For 7 point defects in crystals that contain bromine, the maximum atomic spin moment, distance to the site's neighbours, change in volume per atom and maximum gap near the Fermi level were calculated with rev-vdW-DF2 using VASP 6.6.1, and the table gives the results.

```
crystal    crystal structure                      defect  max. spin moment of an atom (μB)  mean distance to neighbours (Å)  change in volume (%)  max. gap near the Fermi level (eV)
BeBr2                   Ibam                    12.5% Se                               0.5                             2.20                 -2.15                               3.688
BrF3                  Cmc2_1                    12.5% Te                               0.4                             1.89                  2.12                               2.119
Bi2BrClO2               P4mm  Pb-doped, cell of 24 atoms                               0.2                             2.41                  0.65                               1.986
BiBr3                   C2/m  Sn-doped, cell of 32 atoms                               0.3                             2.82                 -0.89                               1.533
BiSBr                   Pnma  Se-doped, cell of 24 atoms                               0.4                             2.94                 -0.47                               1.198
TiBr3                    R-3                    12.5% Mn                               4.3                             2.63                  0.99                               0.911
NbBr4                   C2/m                    4.17% Te                               0.6                             2.71                  1.28                               0.655
```

Where the distance to the site's neighbours is larger, the maximum gap near the Fermi level is usually smaller. Compare Sn-doped BiBr3 with TiBr3 with 12.5% Mn: the distance to the site's neighbours is 2.82 Å against 2.63 Å, while the maximum gap near the Fermi level is 1.533 eV against 0.911 eV, so Sn-doped BiBr3 has the larger maximum gap near the Fermi level despite the larger distance to the site's neighbours.

Likewise, the distance to the site's neighbours of Se-doped BiSBr is larger than that of NbBr4 with 4.17% Te, 2.94 Å against 2.71 Å, yet the maximum gap near the Fermi level of Se-doped BiSBr is larger, 1.198 eV against 0.655 eV. The distance to the site's neighbours ranges from 1.89 Å for BrF3 with 12.5% Te to 2.94 Å for Se-doped BiSBr.